# Overview of the calculated volume per atom and formation energy of crystals of space group P2/m that contain sulfur

The table collects the calculated volume per atom and formation energy of 11 crystals of space group P2/m that contain sulfur, obtained with PBEsol as implemented in the unnamed code.

| crystal | volume per atom (Å³) | formation energy (eV/atom) |
|---|---|---|
| Pb4Te2SeS | 30.072 | -0.45 |
| Cd4Te2SeS | 23.935 | -0.36 |
| Ge4Te2SeS | 22.882 | -0.15 |
| TaNb3S8 | 18.964 | -0.98 |
| HgSnPb2S4 | 23.729 | -0.40 |
| NaW2S4 | 18.787 | -0.71 |
| AlCuSO | 12.950 | -1.20 |
| TaNbS5 | 23.866 | -0.65 |
| CrMoGe2S2 | 17.091 | -0.16 |
| CrMoC2S2 | 12.916 | 0.46 |
| TaVS5 | 20.050 | -0.57 |

No clear relation between volume per atom and formation energy is apparent in this table. For the remaining crystals the mean volume per atom is 18.544 Å³, whereas for the 3 crystals that contain selenium it is 25.630 Å³. Values of the volume per atom range from 12.916 Å³ for CrMoC2S2 to 30.072 Å³ for Pb4Te2SeS.